For 12 crystals that contain tungsten we have calculated the formation energy, minimum direct gap and mean nearest-neighbour distance with HSE06, using the unnamed plane-wave code, and the results are collected in the following table. The mean atomic mass in the table is not a result of the calculations. It follows directly from the formula.

```
crystal	formation energy (eV/atom)	minimum direct gap (eV)	mean nearest-neighbour distance (Å)	mean atomic mass (u)
WMoSe6 (P4/n)	-0.17	1.32	2.34	94.20
CdWS4 (I4_1/a)	-0.44	1.99	2.25	70.75
SrWS4 (I4_1/a)	-1.03	2.10	2.34	66.62
SrW2O6 (C2/m)	-2.38	2.63	1.96	61.25
W2SO5 (P4mm)	-1.76	1.83	1.86	59.97
WMoS6 (P4/n)	-0.37	1.89	2.14	59.02
CaWS4 (I4_1/a)	-0.94	1.79	2.32	58.69
WO3 (P4/ncc)	-2.12	2.03	1.81	57.96
Sr2ZnWO6 (I4/m)	-2.50	4.81	2.06	52.05
WMoO6 (P4/n)	-1.98	1.67	1.79	46.97
Ca2ZnWO6 (I4/m)	-2.47	4.72	2.02	42.54
WSi3O8 (Immm)	-2.34	1.48	1.79	33.01
```

On the whole, the formation energy is higher where the mean atomic mass is higher. This is a tendency, not a strict law. Compare SrWS4 with WMoS6. The mean atomic mass is 66.62 u for SrWS4 and 59.02 u for WMoS6, so that of SrWS4 is higher. Even so, the formation energy of SrWS4, -1.03 eV/atom, is lower than that of WMoS6, -0.37 eV/atom. Compare WMoS6 and WO3, whose mean atomic mass values, 59.02 u and 57.96 u, nearly coincide. The formation energy is -0.37 eV/atom for WMoS6 and -2.12 eV/atom for WO3, a clear difference. It is useful to split the table. The 7 crystals that contain oxygen average -2.22 eV/atom in formation energy, while the others average -0.59 eV/atom. The highest formation energy in the table belongs to WMoSe6 (-0.17 eV/atom), the lowest to Sr2ZnWO6 (-2.50 eV/atom).